A comparison of maximum zone-centre phonon frequency without LO shift, mean nearest-neighbour distance and minimum optical phonon frequency across crystals of two elements

The maximum zone-centre phonon frequency without LO shift, mean nearest-neighbour distance and minimum optical phonon frequency of 10 crystals of two elements are given in the table below. None of these values is measured: each was calculated with PBEsol in VASP.

\begin{tabular}{lrrrr}
\hline
crystal & structure & max. phonon at Γ, no LO shift (cm⁻¹) & mean nearest-neighbour distance (Å) & min. optical phonon at Γ (cm⁻¹) \\
\hline
BN & wurtzite & 1116.50 & 1.5600 & 468 \\
MgAl & R-3m & 305.94 & 2.9890 & 153 \\
Mg3As2 & P-3m1 & 284.41 & 2.6654 & 108 \\
CaCd2 & I4/mmm & 162.04 & 3.0830 & 98 \\
FeIr3 & Cu3Au type & 181.26 & 2.6690 & 97 \\
OsMo3 & Pm-3n & 294.57 & 2.5450 & 92 \\
ZrS2 & Pca2\_1 & 376.82 & 2.5148 & 86 \\
K3Bi & P6\_3/mmc & 124.49 & 3.5691 & 27 \\
HgSe & P3\_221 & 209.90 & 2.5497 & 25 \\
ZrIr2 & cubic Laves & 260.92 & 2.7482 & -82 \\
\hline
\end{tabular}

Looking at the mean nearest-neighbour distance, the two ends of the range are K3Bi at 3.5691 Å and BN at 1.5600 Å. The data suggest that the maximum zone-centre phonon frequency without LO shift tends to decrease as the mean nearest-neighbour distance increases, even if not every crystal follows this. MgAl goes against this. Its mean nearest-neighbour distance is larger than that of HgSe (2.9890 Å against 2.5497 Å), yet its maximum zone-centre phonon frequency without LO shift is higher (305.94 cm⁻¹ against 209.90 cm⁻¹).

Following the usual convention, imaginary phonon frequencies are given in the table as negative numbers. A structure with such a frequency is not stable in this form.